**Crystals of 5 elements, band gap and effective electron mass**

Calculated values of the band gap and effective electron mass follow for 7 crystals of 5 elements. The method is PBE, and the program is SIESTA. The crystal structures had been relaxed with PBEsol beforehand.

| crystal | structure | band gap (eV) | electron mass (mₑ) |
|---|---|---|---|
| HfTiSiGeO8 | Imm2 | 1.4 | 0.6 |
| Ba2Sr2Zr3HfO12 | P4mm | 3.3 | 0.5 |
| ZrHfSiGeO8 | Imm2 | 1.4 | 0.4 |
| CsKAgSbCl6 | P4/nmm | 1.3 | 0.4 |
| ScAlGa4In2O12 | P1 | 2.2 | 0.3 |
| Al2GaInSbAs3 | P1 | 0.8 | 0.1 |
| Al2GaInSbAs3 | P2_1 | 0.8 | 0.1 |

In most cases, a crystal whose band gap is larger also has a larger effective electron mass. An exception: ScAlGa4In2O12, with a larger band gap than HfTiSiGeO8 (2.2 eV against 1.4 eV), has an effective electron mass of 0.3 mₑ, which is smaller than the 0.6 mₑ of HfTiSiGeO8. The 4 crystals that contain oxygen have a mean band gap of 2.1 eV. The others have a mean of 1.0 eV.